# Computed minimum direct gaps for crystals that contain titanium

For 6 crystals that contain titanium, the following table gives the minimum direct gaps as calculated with LAK in VASP 6.6.1. The crystal structures had been relaxed beforehand with PBE. The mean atomic mass is included for reference and follows from the formula alone.

```
crystal           minimum direct gap (eV)  mean atomic mass (u)
Ti2SnPb3O9 (Pm)                      2.66                    65
K2TiCl6 (Fm-3m)                      2.61                    38
TiAl2PbO6 (Imm2)                     2.10                    41
TiVO3 (R3c)                          0.85                    29
TiRuO3 (R3c)                         0.65                    39
TiSnS4 (Imma)                        0.48                    49
```

Of all the crystals in the table, Ti2SnPb3O9 has the largest minimum direct gap at 2.66 eV, while TiSnS4 has the smallest minimum direct gap at 0.48 eV. In this table, the mean atomic mass and the minimum direct gap show no clear relation to each other.